## Calculated elastic constant C44, Debye temperature and density of crystals of four elements

Listed below are the calculated elastic constant C44, Debye temperature and density of 10 crystals of four elements. All values come from SevenNet-l3i5 calculations carried out in SevenNet 0.13.0.

```
crystal             C44 (GPa)  elastic Debye temperature (K)  density (g/cm³)
YScAl2O6 (P-3m1)        127.9                         669.16            4.165
Na2TaNbO6 (P4/m)         72.4                         593.65            5.578
CsAlSiO4 (P6_3)          43.3                         451.78            3.600
BaSrRu2O6 (P4/mmm)       63.0                         432.76            6.665
TiCo6SiGe5 (P6mm)        59.8                         423.21            7.912
SrAl2Ge2O8 (P-3)         27.3                         423.07            3.508
Ba2TaCoO6 (P4/mmm)       78.0                         418.75            7.337
LaFeSO2 (P4/mmm)         21.5                         379.08            5.825
La2HS2F (P-6m2)          33.4                         327.85            5.254
Mg2Zn2AgAu (P-6m2)        5.8                         152.03            7.476
```

Crystals with a higher elastic constant C44 tend to have a higher Debye temperature as well. The tendency does not hold for every pair. For Ba2TaCoO6, the elastic constant C44 is higher than for CsAlSiO4 (78.0 GPa and 43.3 GPa), but the Debye temperature is lower (418.75 K and 451.78 K). Among the crystals listed, 7 contain oxygen. Their mean Debye temperature is 481.18 K, compared with 301.03 K for the rest. Of all crystals listed, YScAl2O6 has the highest Debye temperature (669.16 K), while Mg2Zn2AgAu has the lowest (152.03 K).